### Young's modulus, minimum optical phonon frequency, bulk modulus and mean nearest-neighbour distance of crystals of four elements

The table covers 9 crystals of four elements. Each row gives Young's modulus, minimum optical phonon frequency, bulk modulus and mean nearest-neighbour distance as calculated with PET-OMat-S, using UPET.

| crystal | structure | Young's modulus (GPa) | min. optical phonon at Γ (cm⁻¹) | bulk modulus (GPa) | mean nearest-neighbour distance (Å) |
|---|---|---|---|---|---|
| Mn6PtOsN2 | P4/mmm | 195.6 | 74.30 | 130.61 | 2.079 |
| Y2Sc3AlN6 | C2/m | 292.7 | -94.96 | 181.99 | 2.223 |
| HfTiNb2C4 | R3m | 415.6 | 107.27 | 258.65 | 2.238 |
| TaWSiC | Pmm2 | 249.9 | 107.31 | 224.14 | 2.318 |
| BaTiAg2S4 | I222 | 37.7 | 36.14 | 35.52 | 2.462 |
| MgSnBiP | I2_12_12_1 | 44.1 | 54.36 | 37.57 | 2.662 |
| TaNb3Bi2As2 | Cm | 163.1 | 76.10 | 131.32 | 2.687 |
| GaIn7Sb7As | Cm | 49.4 | 23.93 | 38.12 | 2.781 |
| Sr2AgAuAs2 | P-6m2 | 73.6 | 52.22 | 52.28 | 2.877 |

HfTiNb2C4 has the highest Young's modulus in the table, 415.6 GPa, and BaTiAg2S4 the lowest, 37.7 GPa. On the whole, the bulk modulus rises with the Young's modulus: where the Young's modulus is higher, the bulk modulus tends to be higher too. Mn6PtOsN2 and TaNb3Bi2As2 go against this: Mn6PtOsN2 has the higher Young's modulus (195.6 GPa against 163.1 GPa), yet its bulk modulus is lower, 130.61 GPa against 131.32 GPa. The negative values in the table mark imaginary frequencies, and an imaginary frequency shows that the structure isn't stable in this form.